# Basal-plane thermal expansion coefficient at 300 K, elastic constant C33 and heat capacity at 300 K across crystals that contain antimony

The table lists basal-plane thermal expansion coefficient at 300 K, elastic constant C33 and heat capacity at 300 K for 8 crystals that contain antimony, calculated with PBEsol in VASP.

```
crystal          basal-plane thermal expansion coefficient at 300 K (×10⁻⁶/K)  C33 (GPa)  isobaric heat capacity at 300 K (J/(K·mol of atoms))
KCdSb (P4/nmm)                                                           23.0      36.43                                                 25.21
GaInSb2 (P3m1)                                                            5.1      97.28                                                 24.09
In2SbAs (P3m1)                                                            4.7      94.25                                                 24.07
GaSb (R-3m)                                                               7.2     102.00                                                 24.01
AlInSbAs (P3m1)                                                           4.2     111.20                                                 23.30
Ga2SbP (P-4m2)                                                            6.3     102.89                                                 23.09
Ga2BSb3 (P3m1)                                                            7.1     139.40                                                 22.88
Ga3SbP2 (P3m1)                                                            5.5     147.49                                                 22.75
```

Elastic constant C33 ranges from 36.43 GPa for KCdSb to 147.49 GPa for Ga3SbP2. As a rule, the heat capacity at 300 K is lower in crystals whose elastic constant C33 is higher.

GaInSb2 and In2SbAs break the pattern. Elastic constant C33: 97.28 GPa for GaInSb2, 94.25 GPa for In2SbAs. Heat capacity at 300 K: 24.09 J/(K·mol of atoms) for GaInSb2, 24.07 J/(K·mol of atoms) for In2SbAs, so the heat capacity at 300 K of GaInSb2 is higher. The 5 crystals that contain gallium have a mean elastic constant C33 of 117.81 GPa. The others average 80.63 GPa.